We calculated density, elastic constant C44, minimum optical phonon frequency and elastic constant C11 for 8 crystals of space group F-43m that contain gold. The method was MACE-MPA-0, and the program was MACE.

```
crystal     density (g/cm³)  C44 (GPa)  min. optical phonon at Γ (cm⁻¹)  C11 (GPa)
Cr4AlAuS8              4.42         40                            59.66     120.77
NiAu2Sn               13.68         21                            79.93     113.97
InCoAgAu              11.72         47                            86.46     103.92
InAgAuPd              12.09         49                            95.30      95.01
InCuAgAu              11.50         36                            87.64      91.64
InAu4Sb               13.32         20                           -40.53      86.75
Cr4InAuSe8             6.04         25                            47.56      80.43
V4InAuSe8              6.01         18                            37.47      76.91
```

The elastic constant C44 ranges from 18 GPa for V4InAuSe8 to 49 GPa for InAgAuPd. The elastic constant C44 and the minimum optical phonon frequency tend to rise together. Cr4AlAuS8 and NiAu2Sn go against the tendency. The elastic constant C44 is higher for Cr4AlAuS8, at 40 GPa against 21 GPa. Its minimum optical phonon frequency is still lower, at 59.66 cm⁻¹ against 79.93 cm⁻¹. The 3 crystals that contain silver have a mean elastic constant C44 of 44 GPa. The others average 25 GPa. Negative frequencies in the phonon table stand for imaginary frequencies. An imaginary frequency means the structure is not stable in this form.